# Molybdenum-doped crystals: calculated distance to the site's neighbours and maximum gap near the Fermi level

The following data cover 10 molybdenum-doped crystals. For each crystal they give the distance to the site's neighbours and maximum gap near the Fermi level, calculated with r2SCAN in VASP.

| crystal | crystal structure | defect | mean distance to neighbours (Å) | max. gap near the Fermi level (eV) |
|---|---|---|---|---|
| CaWO4 | I4_1/a | Mo-doped, cell of 24 atoms | 1.781 | 4.0 |
| Sr3V2O8 | R-3m | Mo-doped, cell of 26 atoms | 1.816 | 3.9 |
| LuYTa2O8 | C2 | Mo-doped, cell of 24 atoms | 1.879 | 2.3 |
| WO3 | P-42_1m | Mo-doped, cell of 32 atoms | 1.927 | 1.5 |
| ZrO2 | P4_2/nmc | Mo-doped, cell of 24 atoms | 1.981 | 2.1 |
| ScTaO4 | P2/c | Mo-doped, cell of 24 atoms | 1.989 | 2.4 |
| ZnS | P6_3mc | Mo-doped, cell of 36 atoms | 2.355 | 1.7 |
| CdS | zinc blende | Mo-doped, cell of 32 atoms | 2.356 | 1.8 |
| ZnSnP2 | I-42d | Mo-doped, cell of 40 atoms | 2.375 | 0.8 |
| VSe | Cmcm | Mo-doped, cell of 32 atoms | 2.647 | 0.3 |

Where the maximum gap near the Fermi level is larger, the distance to the site's neighbours is usually smaller. Mo-doped ScTaO4 runs against this tendency when compared with Mo-doped WO3. Its maximum gap near the Fermi level is larger, with 2.4 eV as opposed to 1.5 eV. Its distance to the site's neighbours, however, is larger, with 1.989 Å as opposed to 1.927 Å. At 4.0 eV, the maximum gap near the Fermi level of Mo-doped CaWO4 is the largest in the set. At 0.3 eV, that of Mo-doped VSe is the smallest. The mean maximum gap near the Fermi level is 2.7 eV over the 6 crystals that contain oxygen. Over all other crystals it is 1.1 eV.